Films with (100) faces and their calculated density of states near the Fermi level and work function

The table below lists the density of states near the Fermi level and work function of 12 films with (100) faces, all of which were calculated with PBE in Quantum ESPRESSO 7.5. Before these calculations, the crystal structures had been relaxed with PBEsol.

```
crystal         crystal structure                     film  DOS within 0.2 eV of the Fermi level (states/eV per atom)  work function (eV)
PtSi(100)                    Pnma                   11.2 Å                                                        0.3                 5.0
Cu3Au3Si2(100)                  –   7 Å, Au at the surface                                                        0.3                 5.1
MgSb2(100)                 P2_1/m                    9.1 Å                                                        0.4                 4.3
In5Bi3Sb2(100)                  –  12 Å, Sb at the surface                                                        0.4                 4.1
CoCuSi2(100)               Pmn2_1                   10.2 Å                                                        0.5                 4.7
TiMoSi2(100)               Pmn2_1                    7.9 Å                                                        0.7                 4.3
BaSi(100)                    Cmcm                    9.9 Å                                                        0.7                 2.7
ZrTiSi2(100)               Pmn2_1                    3.7 Å                                                        0.7                 4.0
NaYBi(100)                 I4/mmm                    9.6 Å                                                        0.8                 3.3
HfTiN(100)                 Pmn2_1                    9.4 Å                                                        0.8                 3.3
ZrSi(100)                    Pnma                    3.5 Å                                                        0.9                 3.1
TaW(100)                        –   11 Å, W at the surface                                                        0.9                 4.1
```

The work function ranges from 2.7 eV for BaSi(100) up to 5.1 eV for Cu3Au3Si2(100). In most cases, the crystals whose work function is larger are those whose density of states near the Fermi level is lower. The comparison between TaW(100) and BaSi(100) runs the other way. Although the work function of TaW(100) is larger, at 4.1 eV against 2.7 eV, its density of states near the Fermi level is higher, at 0.9 states/eV per atom against 0.7 states/eV per atom.